This section reports calculated substitution energy, change in volume per atom, distance to the site's neighbours and density of states near the Fermi level for 7 point defects in crystals that contain titanium. All values come from PBE+D3(BJ) calculations carried out in GPAW.

| crystal | crystal structure | defect | substitution energy (eV) | change in volume (%) | mean distance to neighbours (Å) | DOS within 0.4 eV of the Fermi level (states/eV per atom) |
|---|---|---|---|---|---|---|
| HfTiTe2Se2 | P3m1 | P-doped, cell of 24 atoms | 0.9 | −2.2 | 2.43 | 0.323 |
| TiNbSn2S8 | P3m1 | Bi-doped, cell of 36 atoms | 1.6 | 1.2 | 2.68 | 0.311 |
| ZrTiTe2Se2 | Pm | Cl-doped, cell of 24 atoms | −0.6 | 0.3 | 2.61 | 0.414 |
| HfTiSe2S2 | Pm | As-doped, cell of 24 atoms | 1.7 | −1.7 | 2.59 | 0.233 |
| TiSe2 | CdI2 type | Al-doped, cell of 27 atoms | 1.8 | 1.0 | 2.54 | 0.293 |
| TiMoSeS3 | P3m1 | In-doped, cell of 24 atoms | 3.9 | 2.4 | 2.57 | 0.293 |
| TiSnSe4 | P2/m | Ga-doped, cell of 24 atoms | 0.2 | −2.0 | 2.61 | 0.370 |

Crystals with a higher substitution energy tend, on the whole, to have a lower density of states near the Fermi level. In-doped TiMoSeS3 and As-doped HfTiSe2S2 illustrate an exception: the substitution energy of In-doped TiMoSeS3 (3.9 eV) is higher than that of As-doped HfTiSe2S2 (1.7 eV), but the density of states near the Fermi level of In-doped TiMoSeS3 (0.293 states/eV per atom) is higher than that of As-doped HfTiSe2S2 (0.233 states/eV per atom). If the table is divided according to whether the crystals contain sulfur, the 3 that do have a mean density of states near the Fermi level of 0.279 states/eV per atom and the rest 0.350 states/eV per atom. The highest density of states near the Fermi level in the table belongs to Cl-doped ZrTiTe2Se2 (0.414 states/eV per atom). The lowest density of states near the Fermi level belongs to As-doped HfTiSe2S2 (0.233 states/eV per atom). The defects considered carry no charge. Their energies assume that atoms are exchanged with the pure elements.